Each of the 9 point defects in crystals that contain lithium below appears with its defect formation energy and maximum gap near the Fermi level, computed with PBEsol in ABINIT 10.8.3.

| crystal | crystal structure | defect | defect formation energy (eV) | max. gap near the Fermi level (eV) |
|---|---|---|---|---|
| Li2S | I4/mmm | Li vacancy, −1% biaxial strain in the (001) plane, cell of 47 atoms | 1.334 | 3.218 |
| LiO | P-62m | Li vacancy (site 2 of 2), cell of 35 atoms | 3.199 | 2.156 |
| KLiAgI3 | Pmm2 | K-on-Ag antisite, cell of 24 atoms | -1.949 | 2.644 |
| Li2AgAuO2 | Fmmm | Ag vacancy, cell of 35 atoms | 0.835 | 1.558 |
| LiTaO3 | R3c | O vacancy, cell of 39 atoms | 6.602 | 2.993 |
| Li6BrCl5 | P2/m | Li vacancy (site 4 of 4), cell of 23 atoms | 4.532 | 5.923 |
| LiCl | rock salt | Li vacancy, cell of 31 atoms | 4.836 | 6.355 |
| LiInTe2 | P3m1 | Te vacancy (next to 1 In and 3 Li), cell of 35 atoms | 0.789 | 0.230 |
| LiSbS3 | R3c | S vacancy, cell of 29 atoms | 0.016 | 0.251 |

Among these crystals, the highest defect formation energy belongs to the O vacancy in LiTaO3, at 6.602 eV, and the lowest to the K-on-Ag antisite in KLiAgI3, at -1.949 eV. Crystals with a higher defect formation energy mostly have a larger maximum gap near the Fermi level as well. This does not hold for the Ag vacancy in Li2AgAuO2 and the K-on-Ag antisite in KLiAgI3. The defect formation energy of the Ag vacancy in Li2AgAuO2 is higher (0.835 eV against -1.949 eV), while its maximum gap near the Fermi level is smaller (1.558 eV against 2.644 eV).

The defects are neutral, and their energies are for atoms exchanged with the pure elements.